**Computed band gaps for crystals that contain zirconium**

For 7 crystals that contain zirconium, the band gaps were calculated with AM05 using Quantum ESPRESSO 7.5. The results are tabulated below. Structure relaxation had been done earlier with LDA. Unlike the other columns, the mean atomic mass came from the formula rather than from the calculations. With AM05, calculated band gaps typically fall below measured values.

\begin{tabular}{lrrr}
\hline
crystal & structure & mean atomic mass (u) & band gap (eV) \\
\hline
Zr2TiSiO8 & Pmm2 & 32 & 2.33 \\
Zr2TiGeO8 & Pmm2 & 36 & 2.09 \\
ZrO2 & P2\_1/c & 41 & 3.72 \\
Zr2HfTiO8 & Pmm2 & 45 & 2.76 \\
ZrTiSi3Ge & C2 & 49 & 0.00 \\
ZrN & NiAs type & 53 & 0.00 \\
ZrHf2Nb3N6 & P3m1 & 68 & 0.00 \\
\hline
\end{tabular}

Where the mean atomic mass was higher, the band gap was usually smaller. ZrO2 (mean atomic mass 41 u, band gap 3.72 eV) and Zr2TiSiO8 (mean atomic mass 32 u, band gap 2.33 eV) did not fit: the crystal with the higher mean atomic mass had the larger band gap. Likewise, Zr2HfTiO8 showed the higher mean atomic mass (45 u, compared with 36 u for Zr2TiGeO8), while its band gap was larger (2.76 eV, compared with 2.09 eV). The mean band gap was 2.73 eV for the 4 crystals that contain oxygen and 0.00 eV for all other entries.